# The transverse speed of sound and Young's modulus of crystals of four elements

This table covers 11 crystals of four elements. The transverse speed of sound and Young's modulus shown for each were computed with MACE-MPA-0, and the runs were done in MACE.

```
crystal      structure  transverse speed of sound (km/s)  Young's modulus (GPa)
Pb4TeSeS2         P2/m                               1.7                  55.97
Zn2HgSeS2         P3m1                               1.9                  54.72
In4BAsP4          Imm2                               2.2                  62.61
BaSrRu2O6        Fm-3m                               3.0                 162.81
Hf3TiNi4Si4      P-43m                               3.0                 197.13
HfSi3PbO9        P-6c2                               3.1                 124.43
Mg2MoSiO7           Cm                               3.8                 127.69
Sr2ZrNbO6       P4/mmm                               3.8                 200.14
ScInSi2O7         C2/c                               4.0                 170.82
BaSr2Ge3O9      P4/mmm                               4.2                 273.27
Hf2Ti3C2N3        Imm2                               4.5                 441.86
```

The Young's modulus and the transverse speed of sound tend to move in the same direction here, so crystals with a higher Young's modulus generally have a higher transverse speed of sound. Compare Hf3TiNi4Si4 and Mg2MoSiO7. The Young's modulus is higher for Hf3TiNi4Si4 (197.13 GPa against 127.69 GPa), but the transverse speed of sound of Hf3TiNi4Si4 is lower (3.0 km/s against 3.8 km/s), contrary to the trend.

If we split the table, the 3 crystals that contain hafnium come to a mean Young's modulus of 254.47 GPa, compared with 138.50 GPa for the remaining ones. The Young's modulus spans from 54.72 GPa for Zn2HgSeS2 to 441.86 GPa for Hf2Ti3C2N3.